### Crystals of space group C2: minimum direct gaps

The values below are calculated, not measured. They give the minimum direct gaps of 7 crystals of space group C2, from r2SCAN+D3(BJ) runs in VASP. The atomic positions and cells had been relaxed with PBE before these runs. Note one point about the mean atomic mass. It is taken from the formula, not calculated.

| crystal | minimum direct gap (eV) | mean atomic mass (u) |
|---|---|---|
| Si2SnO6 | 4.00 | 30.10 |
| K2Hg3Ge2Se8 | 1.69 | 97.13 |
| K2Hg3Ge2Te8 | 0.89 | 123.07 |
| RbTlBi2O4 | 2.53 | 96.48 |
| In2SeS2 | 0.32 | 74.55 |
| K2Hg3Ge2S8 | 2.36 | 72.11 |
| Si2GeO6 | 5.24 | 24.98 |

The minimum direct gap ranges from 0.32 eV for In2SeS2 to 5.24 eV for Si2GeO6. The minimum direct gap and the mean atomic mass tend to move in opposite ways. A larger minimum direct gap usually comes with a lower mean atomic mass. Among the departures from this tendency is K2Hg3Ge2Se8. Its minimum direct gap of 1.69 eV exceeds the 0.32 eV of In2SeS2, whereas its mean atomic mass (97.13 u) is higher than the 74.55 u found for In2SeS2. In the series K2Hg3Ge2S8 2.36 eV, K2Hg3Ge2Se8 1.69 eV, K2Hg3Ge2Te8 0.89 eV, one element moves down its group. The minimum direct gap falls at each step.